### Transverse speed of sound and elastic constant C11 of crystals that contain oxygen

For 10 crystals that contain oxygen, we calculated the transverse speed of sound and elastic constant C11 with SevenNet-0+D3(BJ), using SevenNet. The results are collected in the following table.

```json
[
  {"crystal": "SrTaSbO6", "structure": "F-43m", "transverse speed of sound (km/s)": 4.008, "C11 (GPa)": 404},
  {"crystal": "LiTi2BiO6", "structure": "P4/mmm", "transverse speed of sound (km/s)": 3.463, "C11 (GPa)": 325},
  {"crystal": "LaZnSbO", "structure": "P4/nmm", "transverse speed of sound (km/s)": 1.846, "C11 (GPa)": 117},
  {"crystal": "ScIn3O6", "structure": "P-3m1", "transverse speed of sound (km/s)": 2.814, "C11 (GPa)": 237},
  {"crystal": "SnSiO4", "structure": "R-3m", "transverse speed of sound (km/s)": 3.098, "C11 (GPa)": 134},
  {"crystal": "LiNbO3", "structure": "R3c", "transverse speed of sound (km/s)": 3.325, "C11 (GPa)": 171},
  {"crystal": "YNbSi2O8", "structure": "I-4", "transverse speed of sound (km/s)": 4.031, "C11 (GPa)": 329},
  {"crystal": "TiSiO4", "structure": "F-43m", "transverse speed of sound (km/s)": 3.573, "C11 (GPa)": 140},
  {"crystal": "ScAlO3", "structure": "R3c", "transverse speed of sound (km/s)": 4.909, "C11 (GPa)": 365},
  {"crystal": "Ga2CdO4", "structure": "spinel", "transverse speed of sound (km/s)": 2.743, "C11 (GPa)": 200}
]
```

On the whole, a higher elastic constant C11 tends to come with a higher transverse speed of sound. This does not hold for ScIn3O6 and TiSiO4. The elastic constant C11 of ScIn3O6 is higher (237 GPa against 140 GPa), but its transverse speed of sound of 2.814 km/s is lower than the 3.573 km/s of TiSiO4. The tendency also breaks down for Ga2CdO4 and SnSiO4. Although Ga2CdO4 has a higher elastic constant C11 than SnSiO4, 200 GPa versus 134 GPa, its transverse speed of sound of 2.743 km/s is lower than the 3.098 km/s of SnSiO4.